### Crystals of four elements: formation energy and band gap

We calculated the formation energy and band gap of 6 crystals of four elements. The method was r2SCAN+rVV10, and the program was the unnamed code. The column for mean atomic mass needs no calculation. The formula of each crystal determines it.

```
crystal              mean atomic mass (u)  formation energy (eV/atom)  band gap (eV)
YSc2AlO6 (R3)                          30                       −3.68            5.0
HfSi2GeO8 (Pmm2)                       36                       −2.52            3.9
CaZr2PbO6 (P4/mmm)                     53                       −3.08            3.4
Pb6Te3SeS2 (Pmmm)                     147                       −0.57            0.4
InAu4Sn2Sb (I4/mmm)                   158                       −0.10            0.0
ZrTaNbRu3 (P4mm)                      111                       −0.42            0.0
```

In this table, the band gap mostly falls as the formation energy rises. A few crystals may depart from this. The trend does not hold for HfSi2GeO8 and CaZr2PbO6. HfSi2GeO8 has a higher formation energy than CaZr2PbO6 (−2.52 eV/atom and −3.08 eV/atom). Its band gap of 3.9 eV is still larger than the 3.4 eV of CaZr2PbO6.

The formation energy of InAu4Sn2Sb is the highest in this set, at −0.10 eV/atom. At the other end, YSc2AlO6 has a formation energy of −3.68 eV/atom. The 3 crystals that contain oxygen have a mean formation energy of −3.09 eV/atom. For the others, the mean is −0.36 eV/atom.